Table of basal-plane Drude plasma energy, basal-plane product of resistivity and mean free path and mean nearest-neighbour distance for crystals that contain cobalt

The table below gives the basal-plane Drude plasma energy, basal-plane product of resistivity and mean free path and mean nearest-neighbour distance of 6 crystals that contain cobalt, which I calculated with PBEsol in VASP 6.6.1. The mean atomic mass needs no calculation. I derived it from the formula of each crystal.

| crystal | basal-plane Drude plasma energy (eV) | basal-plane product of resistivity and mean free path (×10⁻¹⁶ Ω m²) | mean atomic mass (u) | mean nearest-neighbour distance (Å) |
|---|---|---|---|---|
| AlCoNiCu (I-4m2) | 3.77 | 11.227 | 52.0 | 2.4965 |
| TaAlCoRu (P4mm) | 4.32 | 9.886 | 92.0 | 2.5870 |
| Al3Co2Ru (P-3m1) | 5.04 | 12.763 | 50.0 | 2.4588 |
| Fe2CoNi (P-6m2) | 5.55 | 4.911 | 57.3 | 2.4532 |
| CoRh (P4/nmm) | 6.55 | 4.646 | 80.9 | 2.4926 |
| CoCu (P3m1) | 6.73 | 6.737 | 61.2 | 2.4288 |

As a rule, a larger mean nearest-neighbour distance goes with a lower basal-plane Drude plasma energy here, with some exceptions. TaAlCoRu and AlCoNiCu go against this: TaAlCoRu has the larger mean nearest-neighbour distance of the two (2.5870 Å against 2.4965 Å), yet its basal-plane Drude plasma energy is higher (4.32 eV against 3.77 eV).